For this report I calculated the electron affinity and ionisation energy of 7 films with (100) faces that contain oxygen, using LDA in CP2K, and the results are gathered in the table below. Before these calculations, the structures were relaxed using a different method, PBEsol.

| crystal | crystal structure | film | electron affinity (eV) | ionisation energy (eV) |
|---|---|---|---|---|
| TiGeO4(100) | Cmmm | 6.4 Å | 5.595 | 8.1 |
| TiO2(100) | P4_2/mnm | 11.5 Å | 5.939 | 7.9 |
| ZrO2(100) | Pca2_1 | 7.9 Å | 4.246 | 7.7 |
| KLaTi2O6(100) | I-42m | 8.2 Å | 4.141 | 6.4 |
| Na3VO4(100) | I-42m | 7.5 Å | 3.768 | 5.6 |
| Mg4ZnO5(100) | C2/m | 17.2 Å | 4.498 | 4.6 |
| KLaTiO4(100) | P4/nmm | 5.7 Å | 2.283 | 4.6 |

There is a general tendency for the ionisation energy to be higher where the electron affinity is larger. Mg4ZnO5(100) goes against this. Its electron affinity is larger than that of KLaTi2O6(100) (4.498 eV against 4.141 eV), yet its ionisation energy is lower (4.6 eV against 6.4 eV). Of the crystals in the table, TiO2(100) has the largest electron affinity (5.939 eV) and KLaTiO4(100) has the smallest electron affinity (2.283 eV).